## Mean nearest-neighbour distance and degree of spin polarisation near the Fermi level of crystals that contain germanium: calculated values

We calculated the mean nearest-neighbour distance and degree of spin polarisation near the Fermi level of 9 crystals that contain germanium with PBE, running VASP, and the values are set out in the table below.

| crystal | structure | mean nearest-neighbour distance (Å) | degree of spin polarisation (%) |
|---|---|---|---|
| NdSiGe | Imma | 2.66 | 65.64 |
| Mn2SiGe | P2_1 | 2.33 | 40.69 |
| FeGe2 | P4/mmm | 2.49 | 39.37 |
| Mn2Co4HgGe | R-3m | 2.44 | 35.85 |
| CoPdGe | P3m1 | 2.48 | 32.97 |
| Fe3Mo3Ge2 | Pmmm | 2.62 | 30.42 |
| VGeSnC | P-4m2 | 2.24 | 26.56 |
| Zr3CoPd2Ge3 | Amm2 | 2.58 | 15.99 |
| Ti2TaCo3Ge3 | Amm2 | 2.47 | 3.57 |

Between the degree of spin polarisation near the Fermi level and the mean nearest-neighbour distance, no clear relation could be made out for these crystals. The degree of spin polarisation near the Fermi level ranged from 3.57 % for Ti2TaCo3Ge3 to 65.64 % for NdSiGe.